### Calculated volume per atom and density for crystals of space group P4mm

What follows is a table of volume per atom and density for 11 crystals of space group P4mm, computed with PBE in Quantum ESPRESSO 7.5. The mean atomic mass column did not need any calculation, since it comes straight from the chemical formula.

| crystal | volume per atom (Å³) | density (g/cm³) | mean atomic mass (u) |
|---|---|---|---|
| CoRuSi2 | 12.4 | 7.26 | 54.04 |
| Li2Cu4BiAsO8 | 12.6 | 5.62 | 42.50 |
| Zr2CN | 12.6 | 6.88 | 52.12 |
| MnBiO3 | 12.6 | 8.23 | 62.38 |
| Sr2HfTiO6 | 13.4 | 6.16 | 49.76 |
| NaBiCl2F2 | 18.4 | 5.13 | 56.81 |
| NaBiBr2F2 | 20.2 | 5.88 | 71.63 |
| Ba2CoNiSe4 | 24.5 | 5.99 | 88.52 |
| NaBiI2F2 | 27.2 | 5.34 | 87.29 |
| Ba2IBrF2 | 28.7 | 5.00 | 86.58 |
| Cs2Na2TeS | 36.2 | 3.61 | 78.58 |

Of the crystals in the table, MnBiO3 has the highest density (8.23 g/cm³) and Cs2Na2TeS the lowest density (3.61 g/cm³). The density and the volume per atom mostly move in opposite directions here, with a higher density usually meaning a smaller volume per atom.

An example that does not fit is Sr2HfTiO6, whose density of 6.16 g/cm³ is higher than the 5.62 g/cm³ of Li2Cu4BiAsO8, while its volume per atom, at 13.4 Å³, is larger than the 12.6 Å³ of Li2Cu4BiAsO8. The reason Sr2HfTiO6 ends up denser than Li2Cu4BiAsO8, despite more room per atom, is the mass of its atoms. They average 49.76 u, while those of Li2Cu4BiAsO8 average 42.50 u. Density is simply mean atomic mass over volume per atom, and here the mass wins. Do not expect a simple trend in NaBiCl2F2 5.13 g/cm³, NaBiBr2F2 5.88 g/cm³, NaBiI2F2 5.34 g/cm³: a single element moves down its group, but the density neither rises nor falls throughout. If you separate out the 4 crystals that contain sodium, their mean density is 4.99 g/cm³, compared with 6.45 g/cm³ for the rest.

Calculations of this sort don't establish that each crystal can be made, and some of them exist only on paper.